The calculations used PET-OMAD-S in UPET and cover 10 point defects in crystals that contain mercury. For each, the table gives the outward shift of the neighbours, defect formation energy and maximum shift of a host atom.

```
crystal      crystal structure                                                       defect  mean outward shift of neighbours (Å)  defect formation energy (eV)  max. shift of a host atom (Å)
CdHgTeSe                   R3m                          Hg-on-Se antisite, cell of 28 atoms                                 0.281                           2.3                            0.3
Hg4Te3S                   Pmm2                           Te-on-S antisite, cell of 32 atoms                                 0.226                           0.0                            0.2
Cd7HgTe2Se6               Amm2            Te-on-Cd antisite (site 4 of 4), cell of 32 atoms                                 0.157                           2.6                            0.3
Zn3CdHg3Te7                R3m            Hg-on-Zn antisite (site 3 of 3), cell of 42 atoms                                 0.144                           0.5                            0.1
CdHg3Te3Se                Pmm2                          Hg-on-Cd antisite, cell of 32 atoms                                 0.005                           0.5                            0.0
HgZnTe2                   P3m1  Hg-on-Te antisite (next to 3 Hg and 1 Zn), cell of 36 atoms                                -0.052                           1.4                            0.9
LiHg                 CsCl type                                 Hg vacancy, cell of 31 atoms                                -0.084                           0.1                            0.1
HgSiSeC                      –                   Si-on-Se antisite, sheet, cell of 36 atoms                                -0.217                           0.6                            0.3
Cu2HgSiTe4               I-42m                                 Hg vacancy, cell of 31 atoms                                -0.276                           0.7                            0.3
CdHg2Te3                  P3m1         Te vacancy (next to 1 Cd and 3 Hg), cell of 23 atoms                                -0.661                           1.4                            3.9
```

The defect formation energy is highest for the Te-on-Cd antisite in Cd7HgTe2Se6 and lowest for the Te-on-S antisite in Hg4Te3S. There is a tendency for the defect formation energy to be higher where the maximum shift of a host atom is larger.

The Te-on-S antisite in Hg4Te3S and the Hg-on-Cd antisite in CdHg3Te3Se run against this tendency. The Te-on-S antisite in Hg4Te3S has the larger maximum shift of a host atom of the two (0.2 Å against 0.0 Å), yet its defect formation energy is lower (0.0 eV against 0.5 eV). Separating the 5 crystals that contain cadmium from the rest gives mean defect formation energy values of 1.5 eV and 0.6 eV, respectively.

Each defect is neutral. The reported energies correspond to exchange of atoms with the pure elements.